### Values of Young's modulus and mean nearest-neighbour distance in crystals of space group Cmcm

The Young's modulus and mean nearest-neighbour distance in this table rest on calculations with PBEsol in the unnamed code and cover 6 crystals of space group Cmcm.

```
crystal   Young's modulus (GPa)  mean nearest-neighbour distance (Å)
NaY2CuS4                  81.36                                2.530
Y2TlCuS4                  79.93                                2.552
NiB                      313.51                                1.935
ThNaCuS3                  47.07                                2.492
RbBF4                     14.77                                1.645
Al2SiO5                  310.15                                1.782
```

In these crystals, the Young's modulus does not follow the mean nearest-neighbour distance in any clear way. Of all entries, NiB has the highest Young's modulus (313.51 GPa) and RbBF4 the lowest Young's modulus (14.77 GPa). A mean Young's modulus of 69.45 GPa holds for the 3 crystals that contain sulfur, against 212.81 GPa for the rest.